### Calculated change in volume per atom, substitution energy and density of states near the Fermi level of point defects in crystals that contain molybdenum

Calculations with PBE+D3(BJ) in VASP gave the change in volume per atom, substitution energy and density of states near the Fermi level listed here for 6 point defects in crystals that contain molybdenum.

```
crystal    crystal structure                      defect  change in volume (%)  substitution energy (eV)  DOS within 0.4 eV of the Fermi level (states/eV per atom)
TaMoSe2S2                R3m   P-doped, cell of 24 atoms                -1.279                     1.217                                                      0.454
TiMoSe3S                P3m1  Sb-doped, cell of 24 atoms                 0.476                     1.442                                                      0.335
VMoS4                  P-6m2  Cl-doped, cell of 24 atoms                -1.393                     0.622                                                      0.415
VMoTeS3                 P3m1  In-doped, cell of 24 atoms                 2.433                     3.852                                                      0.550
TiMoSeS3                P3m1  Bi-doped, cell of 24 atoms                 3.859                     4.740                                                      0.308
TaMoSeS3                P3m1   I-doped, cell of 24 atoms                 0.368                     0.694                                                      0.357
```

- The smallest change in volume per atom in the table belonged to Cl-doped VMoS4 (-1.393 %), the largest to Bi-doped TiMoSeS3 (3.859 %).
- Crystals with a higher substitution energy mostly had a larger change in volume per atom as well.
- P-doped TaMoSe2S2 and I-doped TaMoSeS3 went against this. P-doped TaMoSe2S2 had the higher substitution energy, 1.217 eV against 0.694 eV, but its change in volume per atom, -1.279 %, was smaller than the 0.368 % of I-doped TaMoSeS3.

Energies were computed for neutral defects, with the pure elements as the reference for exchanged atoms.